Computed minimum direct gap and effective hole mass in a set of crystals that contain niobium

The table below lists minimum direct gap and effective hole mass for 8 crystals that contain niobium, calculated with r2SCAN in GPAW. Calculations of this kind do not show whether all of these crystals can be made, and some of them exist only on paper.

```
crystal               minimum direct gap (eV)  hole mass (mₑ)
Li3NbTe3Se (R3m)                          2.2             1.1
La2TaNbO8 (P2)                            4.2             1.9
LiNbO3 (R-3)                              4.5             1.9
Nb2SnO6 (P-3m1)                           1.5             1.6
CsNbO3 (Amm2)                             4.8             2.9
NbCu3S2O2 (Cmm2)                          1.8             1.1
Nb2Pb4O9 (P-3m1)                          2.9             1.5
Ta2NbTl3B2O12 (Amm2)                      2.6             1.0
```

The data show that a larger minimum direct gap is usually found alongside a larger effective hole mass. Compared with Ta2NbTl3B2O12, Nb2SnO6 has a larger effective hole mass, 1.6 mₑ against 1.0 mₑ. Its minimum direct gap, however, is smaller: 1.5 eV against 2.6 eV.